Calculated mean nearest-neighbour distance, band gap and ionisation energy of films with (110) faces that contain selenium

Listed below are the mean nearest-neighbour distance, band gap and ionisation energy of 9 films with (110) faces that contain selenium, each computed at the PBE level with GPAW.

```
crystal        crystal structure                    film  mean nearest-neighbour distance (Å)  band gap (eV)  ionisation energy (eV)
BaSe(110)              rock salt                  18.9 Å                                 3.25            1.6                   3.889
Pb2SeS(110)               P4/mmm                   9.2 Å                                 2.94            0.7                   4.425
PbSe(110)              rock salt                  17.6 Å                                 2.92            0.8                   4.655
YPbPSe(110)               P4/mmm                   5.9 Å                                 2.80            0.5                   3.490
Hg3TeSe2(110)                  –  7 Å, Se at the surface                                 2.73            0.5                   5.383
Cd2TeSe(110)                   –  9 Å, Te at the surface                                 2.67            1.2                   5.250
GaAgSe2(110)               I-42d                   4.3 Å                                 2.43            2.2                   6.004
GeSe2(110)                 I-42d                  12.8 Å                                 2.35            1.4                   6.118
BeSe(110)            zinc blende                   3.7 Å                                 2.14            3.5                   6.325
```

Among these crystals, the mean nearest-neighbour distance reached its maximum of 3.25 Å for BaSe(110) and its minimum of 2.14 Å for BeSe(110). On the whole, the ionisation energy and the mean nearest-neighbour distance moved in opposite directions: crystals whose ionisation energy was higher mostly had a smaller mean nearest-neighbour distance. The trend was broken by Pb2SeS(110) and YPbPSe(110): although the ionisation energy was higher for Pb2SeS(110) (4.425 eV) than for YPbPSe(110) (3.490 eV), the mean nearest-neighbour distance of Pb2SeS(110) was larger, at 2.94 Å against 2.80 Å.